The following table gives calculated values for 11 crystals of two elements. The phonon-limited resistivity at 300 K and Fermi velocity were computed with PBEsol, and all runs were performed with the unnamed plane-wave code.

| crystal | resistivity from phonons at 300 K (μΩ cm) | mean Fermi velocity (×10⁵ m/s) |
|---|---|---|
| NiRu (P4/nmm) | 9.73 | 3.503 |
| TiZn3 (Cu3Au type) | 19.17 | 3.663 |
| HfCd3 (I4/mmm) | 35.39 | 4.514 |
| PtRu3 (Pmmm) | 10.38 | 4.800 |
| NiCu3 (P4/mmm) | 3.03 | 4.994 |
| CoW (P4/mmm) | 7.35 | 5.160 |
| HfAl2 (I4/mmm) | 17.32 | 5.695 |
| LiPd (CsCl type) | 3.44 | 7.376 |
| Rh2P (antifluorite) | 3.88 | 8.941 |
| Cu3Ag (I4/mmm) | 2.08 | 10.934 |
| Ag3Au (Pmm2) | 2.71 | 11.359 |

- Of the crystals in the table, HfCd3 has the highest phonon-limited resistivity at 300 K, at 35.39 μΩ cm, and Cu3Ag the lowest, at 2.08 μΩ cm.
- Where the Fermi velocity is higher, the phonon-limited resistivity at 300 K is usually lower.
- The comparison of HfCd3 with NiRu runs against this tendency. Although the Fermi velocity of HfCd3 is higher, at 4.514 ×10⁵ m/s compared with 3.503 ×10⁵ m/s, its phonon-limited resistivity at 300 K of 35.39 μΩ cm is higher than the 9.73 μΩ cm of NiRu.